The table below collects the substitution energy, change in volume per atom and maximum gap near the Fermi level of 9 point defects in crystals that contain gallium, all of which were calculated with PBEsol in the unnamed plane-wave code.

<table>
<tr><th>crystal</th><th>crystal structure</th><th>defect</th><th>substitution energy (eV)</th><th>change in volume (%)</th><th>max. gap near the Fermi level (eV)</th></tr>
<tr><td>AlGa3In2N6</td><td>P3m1</td><td>Zn-doped, cell of 48 atoms</td><td>0.6</td><td>−1.40</td><td>0.60</td></tr>
<tr><td>GaN</td><td>wurtzite</td><td>V-doped, cell of 48 atoms</td><td>0.7</td><td>0.31</td><td>2.05</td></tr>
<tr><td>AlGa2As3</td><td>Imm2</td><td>Te-doped, +0.75% biaxial strain in the (001) plane, cell of 30 atoms</td><td>1.0</td><td>1.52</td><td>0.79</td></tr>
<tr><td>GaAlP2</td><td>I-42d</td><td>Zn-doped, cell of 32 atoms</td><td>1.4</td><td>−0.35</td><td>1.39</td></tr>
<tr><td>Ga2Ag2TeS3</td><td>C2</td><td>Ge-doped, cell of 32 atoms</td><td>1.6</td><td>1.00</td><td>0.32</td></tr>
<tr><td>AlGa2InO6</td><td>Cm</td><td>Zn-doped, cell of 40 atoms</td><td>2.9</td><td>0.64</td><td>1.72</td></tr>
<tr><td>YGaO3</td><td>Pnma</td><td>Sn-doped, cell of 40 atoms</td><td>3.1</td><td>3.39</td><td>3.39</td></tr>
<tr><td>AlGa7N8</td><td>Cm</td><td>Si-doped, cell of 48 atoms</td><td>5.6</td><td>3.14</td><td>0.91</td></tr>
<tr><td>YScGaN3</td><td>P3m1</td><td>Cd-doped, cell of 24 atoms</td><td>6.2</td><td>1.32</td><td>1.05</td></tr>
</table>

In most cases, a crystal whose substitution energy is higher than that of another also has the larger change in volume per atom of the two, though some pairs depart from this pattern. Zn-doped AlGa2InO6 runs against this tendency: its substitution energy of 2.9 eV is higher than that of Te-doped AlGa2As3 (1.0 eV), yet its change in volume per atom, 0.64 %, is smaller than the 1.52 % found for Te-doped AlGa2As3. Within this set, Sn-doped YGaO3 has the largest change in volume per atom, at 3.39 %, whereas Zn-doped AlGa3In2N6 has the smallest change in volume per atom, at −1.40 %. All defects are treated as neutral, with their energies given for the exchange of atoms with the pure elements.